**Table of energy above the bulk and ionisation energy for sheets that contain selenium**

This section reports calculated values of the energy above the bulk and ionisation energy for 10 sheets that contain selenium. All calculations were carried out in VASP 6.6.1 at the rev-vdW-DF2 level.

| crystal | form | energy above the bulk (J/m²) | ionisation energy (eV) |
|---|---|---|---|
| Ga2SeS | single layer | 0.251 | 6.2 |
| ZrSn2Se6 | 2 layers | 0.310 | 6.0 |
| PtSn3Se8 | 2 layers | 0.324 | 6.0 |
| ZrHf4Se10 | single layer | 0.341 | 5.7 |
| Zr2HfTiSe8 | single layer | 0.348 | 5.6 |
| Hf2TiSe6 | single layer | 0.345 | 5.5 |
| WSe2 | 5 layers | 0.367 | 5.1 |
| Ge2SeS | 4 layers | 0.517 | 4.9 |
| GeSe | 4 layers | 0.495 | 4.7 |
| SnSe | 4 layers | 0.459 | 4.5 |

- The ionisation energy ranges from 4.5 eV for SnSe to 6.2 eV for Ga2SeS.
- Ordering the crystals by energy above the bulk shows that the ionisation energy mostly runs the other way. Those with a higher energy above the bulk usually have a lower ionisation energy.
- A counterexample is provided by Ge2SeS and SnSe. The former has the higher energy above the bulk, 0.517 J/m² as opposed to 0.459 J/m², but the higher ionisation energy, 4.9 eV as opposed to 4.5 eV.